For 16 chromium-doped crystals, distance to the site's neighbours and change in volume per atom were calculated with MACE-MPA-0 using MACE. The results are given below.

| crystal | crystal structure | defect | mean distance to neighbours (Å) | change in volume (%) |
|---|---|---|---|---|
| W | Pm-3n | Cr-doped, cell of 32 atoms | 2.79 | −0.8 |
| NiTe2 | Pa-3 | Cr-doped, cell of 24 atoms | 2.70 | 2.1 |
| Fe6PdPt | P4/mmm | Cr-doped, cell of 32 atoms | 2.64 | 0.1 |
| WSi2 | I4/mmm | Cr-doped, −1.2% biaxial strain in the (001) plane, cell of 27 atoms | 2.57 | −0.4 |
| V15Ru | Pm-3m | Cr-doped, cell of 32 atoms | 2.56 | −0.5 |
| Ni | fcc | Cr-doped, cell of 27 atoms | 2.48 | 0.2 |
| Ge | diamond | Cr-doped, cell of 54 atoms | 2.45 | 0.1 |
| Fe | hcp | Cr-doped, cell of 36 atoms | 2.44 | 1.1 |
| ZnS | P6_3mc | Cr-doped, cell of 36 atoms | 2.40 | 0.5 |
| Cu2ZnSnS4 | I-42m | Cr-doped, cell of 40 atoms | 2.35 | 0.2 |
| CaF2 | fluorite | Cr-doped, cell of 24 atoms | 2.34 | −1.5 |
| NiO | rock salt | Cr-doped, cell of 32 atoms | 2.08 | 0.5 |
| TiIrO4 | P-42_1m | Cr-doped, cell of 24 atoms | 1.99 | −0.5 |
| Cu2O | Pn-3m | Cr-doped, cell of 24 atoms | 1.98 | 1.3 |
| GaN | zinc blende | Cr-doped, cell of 54 atoms | 1.94 | 0.1 |
| MoSiC2 | P3m1 | Cr-doped, cell of 32 atoms | 1.87 | −1.3 |

In this table, distance to the site's neighbours and change in volume per atom appear unrelated. Of all entries, Cr-doped NiTe2 shows the largest change in volume per atom (2.1 %) and Cr-doped CaF2 the smallest (−1.5 %). The mean change in volume per atom is 0.9 % among the 3 crystals that contain nickel and −0.1 % among the rest. Similar distance to the site's neighbours does not imply similar change in volume per atom: Cr-doped Cu2ZnSnS4 (2.35 Å, 0.2 %) and Cr-doped CaF2 (2.34 Å, −1.5 %) are an example.